Crystals that contain bismuth: computed elastic constant C13 and volume per atom

We calculate the elastic constant C13 and volume per atom of 12 crystals that contain bismuth with MACE-MPA-0, using MACE 0.3.16, and collect the results in the table below.

| crystal | C13 (GPa) | volume per atom (Å³) |
|---|---|---|
| LiBiO3 (R3c) | 50.0 | 12.1 |
| NaTi2BiO6 (P4mm) | 34.9 | 13.6 |
| KSn2BiO6 (P4/mmm) | 87.5 | 13.7 |
| La2AlBiO6 (P4/mmm) | 74.7 | 14.2 |
| CuBiO3 (R-3c) | 54.5 | 14.3 |
| ScBiSO2 (I4mm) | 32.2 | 15.9 |
| LaBi2ClO4 (P4/mmm) | 28.2 | 18.5 |
| Li4GaIn2Bi (R-3m) | 12.3 | 20.1 |
| Hg2BiBr (R-3m) | 32.8 | 30.8 |
| Si2Bi2O (I4/mmm) | 26.7 | 32.2 |
| Cs4VBiCl12 (R-3m) | 2.4 | 36.1 |
| AlInBi2 (R3m) | 24.8 | 36.2 |

Crystals with a larger volume per atom mostly have a lower elastic constant C13. A case that does not fit is the comparison of KSn2BiO6 (volume per atom 13.7 Å³, elastic constant C13 87.5 GPa) with LiBiO3 (volume per atom 12.1 Å³, elastic constant C13 50.0 GPa), where the larger volume per atom is accompanied by a higher elastic constant C13. The largest value of the elastic constant C13 belongs to KSn2BiO6 (87.5 GPa) and the smallest to Cs4VBiCl12 (2.4 GPa).